**Survey of mean nearest-neighbour distance and work function across films with (0001) faces that contain germanium**

The 11 films with (0001) faces that contain germanium considered here were each calculated with PBE, using GPAW 26.7.0, and their mean nearest-neighbour distance and work function are collected in the table.

| crystal | crystal structure | film | mean nearest-neighbour distance (Å) | work function (eV) |
|---|---|---|---|---|
| Ge3F(0001) | – | 10 Å, H-capped, F at the surface | 2.125 | 7.0 |
| Ge4F(0001) | – | 13 Å, H-capped, F at the surface | 2.199 | 7.1 |
| Ge3Cl(0001) | – | 10 Å, H-capped, Cl at the surface | 2.333 | 5.9 |
| Ge4Cl(0001) | – | 13 Å, H-capped, Cl at the surface | 2.366 | 5.9 |
| GeSnCl(0001) | – | 7 Å, H-capped, Cl at the surface | 2.399 | 6.2 |
| Ge3Br(0001) | – | 10 Å, H-capped, Br at the surface | 2.412 | 5.4 |
| Ge4Br(0001) | – | 13 Å, H-capped, Br at the surface | 2.430 | 5.5 |
| GeSnBr(0001) | – | 7 Å, H-capped, Br at the surface | 2.503 | 5.7 |
| TaSiGe(0001) | P3_212 | 11.2 Å | 2.600 | 4.3 |
| TaGe2(0001) | P6_222 | 6.8 Å | 2.670 | 4.3 |
| NbGe2(0001) | P6_222 | 6.8 Å | 2.693 | 4.2 |

The largest work function in the table belongs to Ge4F(0001), with 7.1 eV. At the other end of the range lies NbGe2(0001), with 4.2 eV. In the majority of cases, the crystals of larger work function are those of smaller mean nearest-neighbour distance. An exception is GeSnBr(0001). Its work function (5.7 eV) is larger than that of Ge3Br(0001) (5.4 eV), yet its mean nearest-neighbour distance, 2.503 Å, is larger than the 2.412 Å of Ge3Br(0001).